# Change in volume per atom and distance to the site's neighbours for point defects in crystals that contain arsenic

For 13 point defects in crystals that contain arsenic, the table shows change in volume per atom and distance to the site's neighbours. These are results of PET-MAD-S 1.6 calculations run in UPET 0.3.1.

```
crystal      crystal structure                      defect  change in volume (%)  mean distance to neighbours (Å)
Ga3AlAs4                  Amm2                    4.17% Ge                  0.01                             2.40
Ga4As3P                  P-43m  Sb-doped, cell of 32 atoms                  2.25                             2.60
In2SbAs                  P-4m2  Hg-doped, cell of 32 atoms                 -0.33                             2.72
In5Sb3As2                  R3m                      20% Mg                 -1.09                             2.70
In6Sb5As                  P3m1                      20% Sn                  0.22                             2.84
GaB2As3                   P3m1                    16.7% Si                 -0.30                             2.31
BeGeAs2                    R3m  Bi-doped, cell of 28 atoms                  3.07                             2.73
GaIn3As2N2               P-4m2                      25% Sn                  3.23                             2.71
Nb4AsP3                     C2                    6.25% Hf                  0.62                             2.61
In5As2P3                   R3m  Sb-doped, cell of 30 atoms                  1.42                             2.76
AlInSbAs                   R3m  Sn-doped, cell of 28 atoms                  0.26                             2.70
Al2In2Sb3As                 Pm  Ge-doped, cell of 32 atoms                  0.15                             2.64
In2AsN                     R3m                      25% Sn                  2.19                             2.33
```

Knowing the distance to the site's neighbours of a crystal in this table says little about its change in volume per atom. The smallest change in volume per atom is that of In5Sb3As2 with 20% Mg, -1.09 %. The largest is that of GaIn3As2N2 with 25% Sn, 3.23 %. Taking the 5 crystals that contain antimony, the change in volume per atom averages -0.16 %, against 1.56 % for the remainder.